For 10 lead-doped crystals that contain nitrogen, the substitution energy, maximum gap near the Fermi level and change in volume per atom were calculated with PBEsol in VASP and collected in the table below.

```
crystal     crystal structure                                                                defect  substitution energy (eV)  max. gap near the Fermi level (eV)  change in volume (%)
AlBN2                   P-4m2                                            Pb-doped, cell of 32 atoms                      8.46                               2.236                  4.62
Al3GaB2N6                  Cm                                            Pb-doped, cell of 36 atoms                      7.46                               1.833                  4.09
ScInN2                 P4/mmm                                            Pb-doped, cell of 32 atoms                      6.49                               0.430                  2.50
Al3Ga2InN6               P3m1                                            Pb-doped, cell of 36 atoms                      5.63                               0.482                  3.70
Sc3AlN4                I4/mmm                                            Pb-doped, cell of 32 atoms                      5.16                               0.429                  3.63
Al2GaInN4               P-42m                                            Pb-doped, cell of 32 atoms                      3.70                               0.969                  3.50
YScGaN3                  P3m1                                            Pb-doped, cell of 24 atoms                      3.13                               0.763                  3.33
ScAl2InN4                 I-4     Pb-doped, −1% biaxial strain in the (001) plane, cell of 32 atoms                      2.31                               1.541                  1.14
Ga2In3N5                   Cm                                            Pb-doped, cell of 30 atoms                      1.95                               0.373                  1.51
NbZn2BiN4                  Pm  Pb-doped, −0.75% biaxial strain in the (010) plane, cell of 32 atoms                      0.52                               0.531                 -0.29
```

The crystals with the higher substitution energy generally also had the larger change in volume per atom. An exception was Pb-doped ScInN2: its substitution energy of 6.49 eV was higher than the 5.16 eV of Pb-doped Sc3AlN4, yet its change in volume per atom, 2.50 %, was smaller than that of Pb-doped Sc3AlN4, 3.63 %. No crystal in the table exceeded Pb-doped AlBN2 in substitution energy, which came to 8.46 eV, and none fell below Pb-doped NbZn2BiN4, at 0.52 eV. Averaged over the 6 crystals that contain aluminium, the substitution energy was 5.45 eV, and over the rest 3.02 eV.

The defects were taken as neutral, and their energies were given for atoms exchanged with the pure elements.